Table entries give the density and mean nearest-neighbour distance for 10 crystals with the rock-salt structure. These values come from CHGNet 0.3.0 calculations carried out in the chgnet package. Mean atomic masses are taken from the formula of each crystal.

<table>
<tr><th>crystal</th><th>density (g/cm³)</th><th>mean atomic mass (u)</th><th>mean nearest-neighbour distance (Å)</th></tr>
<tr><td>KBr</td><td>2.602</td><td>59.50</td><td>3.361</td></tr>
<tr><td>LaAs</td><td>6.132</td><td>106.92</td><td>3.071</td></tr>
<tr><td>SnAs</td><td>6.471</td><td>96.82</td><td>2.918</td></tr>
<tr><td>InAs</td><td>6.665</td><td>94.87</td><td>2.870</td></tr>
<tr><td>InP</td><td>5.705</td><td>72.90</td><td>2.769</td></tr>
<tr><td>GaAs</td><td>5.987</td><td>72.32</td><td>2.717</td></tr>
<tr><td>GaP</td><td>4.875</td><td>50.35</td><td>2.579</td></tr>
<tr><td>TiSi</td><td>3.919</td><td>37.98</td><td>2.525</td></tr>
<tr><td>InN</td><td>8.105</td><td>64.41</td><td>2.363</td></tr>
<tr><td>GaN</td><td>7.107</td><td>41.87</td><td>2.139</td></tr>
</table>

The mean atomic mass and the mean nearest-neighbour distance tend to increase together. InAs and KBr run against this tendency. InAs has the higher mean atomic mass (94.87 u against 59.50 u), yet its mean nearest-neighbour distance is smaller (2.870 Å against 3.361 Å).